### Table of point defects in crystals that contain sulfur with distance to the site's neighbours and maximum gap near the Fermi level

10 point defects in crystals that contain sulfur, each with its distance to the site's neighbours and maximum gap near the Fermi level. The numbers come from my PBEsol calculations in SIESTA.

```
crystal    crystal structure                                             defect  mean distance to neighbours (Å)  max. gap near the Fermi level (eV)
Pb4SeS3               P4/mmm                          N-doped, cell of 32 atoms                             2.74                                 0.3
GaCuHg2S4                I-4                                             25% Ag                             2.49                                 0.3
Zn3SeS2                  R3m                                             25% Cl                             2.63                                 0.4
MgPbSeS                   Cm  25% Cl, −1.6% biaxial strain in the (11-20) plane                             2.91                                 0.6
TiSn4S10                   –                                      10% Cl, sheet                             2.66                                 0.7
CdPbS2                Pmn2_1                                             25% Bi                             2.89                                 0.7
Cd2SeS                  P3m1                                           11.1% Cl                             2.75                                 0.8
MgIn2S4             I4_1/amd                         Sn-doped, cell of 28 atoms                             2.70                                 0.8
CdS                 wurtzite                         Hg-doped, cell of 36 atoms                             2.53                                 1.2
TaCu3S4                P-43m                                           16.7% Zn                             2.40                                 1.9
```

The distance to the site's neighbours is largest for MgPbSeS with 25% Cl, with 2.91 Å, and smallest for TaCu3S4 with 16.7% Zn, with 2.40 Å. I find no clear relation between the maximum gap near the Fermi level and the distance to the site's neighbours in this table.